The table lists 14 crystals of three elements together with their Poisson's ratio and elastic constant C33, calculated with LDA in SIESTA. Mean atomic masses are included for reference. They are fixed by the formula and are not calculated quantities.

| crystal | Poisson's ratio | C33 (GPa) | mean atomic mass (u) |
|---|---|---|---|
| B2AsN (P-4m2) | 0.164 | 460.4 | 28 |
| Ge3SeS2 (P-3m1) | 0.208 | 119.4 | 60 |
| LiTaO3 (R3c) | 0.225 | 284.8 | 47 |
| Al2SeS (P-6m2) | 0.252 | 39.1 | 41 |
| Be2AsI (P3m1) | 0.262 | 59.5 | 55 |
| Zn3CdCl8 (R-3m) | 0.297 | 31.7 | 49 |
| GaInN2 (P3m1) | 0.304 | 318.3 | 53 |
| AlIn2N3 (I-4m2) | 0.316 | 199.8 | 50 |
| SrHfCu10 (P6/mmm) | 0.330 | 246.1 | 75 |
| YAsO4 (I4_1/amd) | 0.330 | 328.7 | 38 |
| LiInSe2 (P3m1) | 0.341 | 53.9 | 70 |
| AgPO3 (R-3) | 0.343 | 253.2 | 37 |
| ZnSnO3 (R32) | 0.349 | 254.2 | 46 |
| Mg3Te2Se (P3m1) | 0.356 | 67.0 | 68 |

The highest Poisson's ratio in the table belongs to Mg3Te2Se, with 0.356, and the lowest to B2AsN, with 0.164. The mean atomic mass gives no reliable indication of the Poisson's ratio in this set.